Crystals of two elements: minimum direct gaps

This table holds calculated minimum direct gaps for 16 crystals of two elements. The method was r2SCAN+D4, and the program VASP. The crystal structures had been relaxed beforehand with a different method, r2SCAN. The column for mean atomic mass is obtained from the formula of each crystal and not from the calculations.

```
crystal	mean atomic mass (u)	minimum direct gap (eV)
Cs2O (R-3m)	93.9	1.8
CaC2 (C2/m)	21.4	3.1
YbTe (rock salt)	150.3	2.8
RbBr (rock salt)	82.7	4.9
BP (wurtzite)	20.9	2.9
SiO2 (P3_221)	20.0	6.9
CdTe (wurtzite)	120.0	1.2
In2O3 (C2/m)	55.5	1.6
MgTe (wurtzite)	76.0	3.2
CaC2 (C2/c)	21.4	3.0
MgS2 (R-3m)	29.5	1.5
CdSe (wurtzite)	95.7	1.1
Cs3Bi (Fm-3m)	151.9	1.2
Rb3Bi (Fm-3m)	116.3	0.7
SiC (P3m1)	20.0	3.5
CaC2 (R-3m)	21.4	4.3
```

A larger minimum direct gap mostly goes together with a lower mean atomic mass in this table. An exception is found in RbBr and BP: the minimum direct gap of RbBr is larger (4.9 eV against 2.9 eV), but its mean atomic mass of 82.7 u is higher than the 20.9 u of BP. The largest minimum direct gap in the table is that of SiO2, at 6.9 eV, and the smallest is that of Rb3Bi, at 0.7 eV.